The values in this table are minimum direct gaps for 11 crystals of three elements, calculated in VASP at the LAK level. All structures used here come from an earlier relaxation with PBEsol. The mean atomic mass in the table is not a calculated result. It follows directly from the formula.

\begin{tabular}{lrr}
\hline
crystal & minimum direct gap (eV) & mean atomic mass (u) \\
\hline
HgCdSe2 (P-4m2) & 0.5 & 117.74 \\
ScTlSe2 (R-3m) & 1.5 & 101.82 \\
ZrHfSe4 (I-4m2) & 0.6 & 97.60 \\
Au3PS4 (Pmn2\_1) & 1.7 & 93.77 \\
GaInAs2 (R3m) & 0.5 & 83.60 \\
ZrHf3O8 (P-4m2) & 5.1 & 62.89 \\
AlIn4N5 (R-3m) & 1.4 & 55.63 \\
Ta3VO10 (Pm) & 2.0 & 53.84 \\
K5ICl4 (R-3m) & 4.0 & 46.42 \\
ZrSi3O8 (C2) & 5.4 & 25.29 \\
MgV2O6 (C2/m) & 3.2 & 24.69 \\
\hline
\end{tabular}

The minimum direct gap and the mean atomic mass broadly run in opposite directions here. A larger minimum direct gap usually means a lower mean atomic mass, though not in every case. An example that does not fit is ScTlSe2 against GaInAs2: 1.5 eV against 0.5 eV in minimum direct gap, but 101.82 u against 83.60 u in mean atomic mass, so the mean atomic mass of ScTlSe2 is higher. The mean minimum direct gap is 3.9 eV for the 4 crystals that contain oxygen and 1.5 eV for all the others.